# Crystals of space group I-4m2 that contain oxygen: band gap and net spin moment per atom

For 6 crystals of space group I-4m2 that contain oxygen, the band gap and net spin moment per atom were calculated with PBE using VASP 6.6.1. The results are given below. All structures were relaxed with PBEsol before these calculations. The mean atomic mass is not a calculated result but follows from the formula. Band gaps calculated with PBE are usually smaller than measured ones.

| crystal | mean atomic mass (u) | band gap (eV) | net moment per atom (μB) |
|---|---|---|---|
| LiCr4BiO8 | 39 | 1.28 | 0.000 |
| LiCr4SbO8 | 33 | 0.98 | 0.000 |
| Ba2Mn3As2O2 | 69 | 0.00 | 0.470 |
| HfVO4 | 49 | 0.00 | 0.167 |
| LiCr4AsO8 | 30 | 0.88 | 0.000 |
| TiNbO4 | 34 | 0.00 | 0.102 |

In most cases, a larger band gap goes with a smaller net spin moment per atom. For the 3 crystals that contain chromium, the mean band gap is 1.05 eV. For the remaining crystals it is 0.00 eV. Moving down the group in the series LiCr4AsO8 0.88 eV, LiCr4SbO8 0.98 eV, LiCr4BiO8 1.28 eV, the band gap grows at each step.